Listed below are 18 crystals of three elements with their density of states near the Fermi level and Fermi velocity. The values were calculated in GPAW at the RPBE level. The crystal structures had been relaxed with PBEsol before these calculations.

```
crystal           DOS within 0.2 eV of the Fermi level (states/eV per atom)  mean Fermi velocity (×10⁵ m/s)
Cu2AgSn (F-43m)                                                        0.22                           12.13
InAgBi (Imm2)                                                          0.44                            9.28
GaInTe2 (R-3m)                                                         0.42                            9.18
Cu2AgBi (F-43m)                                                        0.35                            7.51
GaInP2 (R-3m)                                                          0.52                            6.86
AlNiCu (I4mm)                                                          0.45                            6.52
HfTiB2 (P4/mmm)                                                        0.57                            6.19
PtIrW2 (Pmm2)                                                          0.48                            5.48
Al2PtIr (P4/mmm)                                                       0.40                            5.40
TiMoC2 (R-3m)                                                          0.33                            5.31
Hg2PF (R3m)                                                            0.21                            5.30
VMoC2 (R-3m)                                                           0.55                            5.19
TiMoSi2 (Pmm2)                                                         0.46                            5.13
BaMnAu2 (P4/mmm)                                                       0.65                            4.71
TiNbSi2 (Pmm2)                                                         0.58                            4.54
CuIrW2 (Pmm2)                                                          0.64                            4.04
TiVC (P3m1)                                                            1.10                            2.16
TiMoC (P3m1)                                                           0.62                            2.04
```

In most cases, a higher Fermi velocity went with a lower density of states near the Fermi level. The tendency did not hold for InAgBi and Hg2PF. InAgBi had a Fermi velocity of 9.28 ×10⁵ m/s and a density of states near the Fermi level of 0.44 states/eV per atom, while Hg2PF had 5.30 ×10⁵ m/s and 0.21 states/eV per atom, so the higher Fermi velocity came with the higher density of states near the Fermi level.